We ran PBE calculations in PySCF for 13 crystals of space group Amm2. The table shows the resulting band gaps. Structure relaxation was a separate step. It used another method, PBEsol. The mean atomic mass is not a calculated result. It follows from the formula.

```json
[
  {"crystal": "Si5GeC2", "mean atomic mass (u)": 30, "band gap (eV)": 0.00},
  {"crystal": "Si5SnC2", "mean atomic mass (u)": 35, "band gap (eV)": 0.00},
  {"crystal": "Y2SiGe", "mean atomic mass (u)": 70, "band gap (eV)": 0.00},
  {"crystal": "Si5GeSnC", "mean atomic mass (u)": 43, "band gap (eV)": 0.00},
  {"crystal": "Sc2SiGe", "mean atomic mass (u)": 48, "band gap (eV)": 0.00},
  {"crystal": "La2SiGe", "mean atomic mass (u)": 95, "band gap (eV)": 0.00},
  {"crystal": "Si5Ge3", "mean atomic mass (u)": 45, "band gap (eV)": 0.46},
  {"crystal": "Al3InAsP3", "mean atomic mass (u)": 45, "band gap (eV)": 0.96},
  {"crystal": "TaPb2BiO6", "mean atomic mass (u)": 90, "band gap (eV)": 1.52},
  {"crystal": "PbTiO3", "mean atomic mass (u)": 61, "band gap (eV)": 1.78},
  {"crystal": "NaNbO3", "mean atomic mass (u)": 33, "band gap (eV)": 2.04},
  {"crystal": "ZrTiPb2O6", "mean atomic mass (u)": 65, "band gap (eV)": 2.25},
  {"crystal": "Sr2TaBiO6", "mean atomic mass (u)": 66, "band gap (eV)": 3.36}
]
```

Band gap and mean atomic mass seem unrelated in this set of crystals. Neither follows the other in a clear way. Group the crystals by whether they contain oxygen. The 5 that do have a mean band gap of 2.19 eV. Those that do not have a mean of 0.18 eV.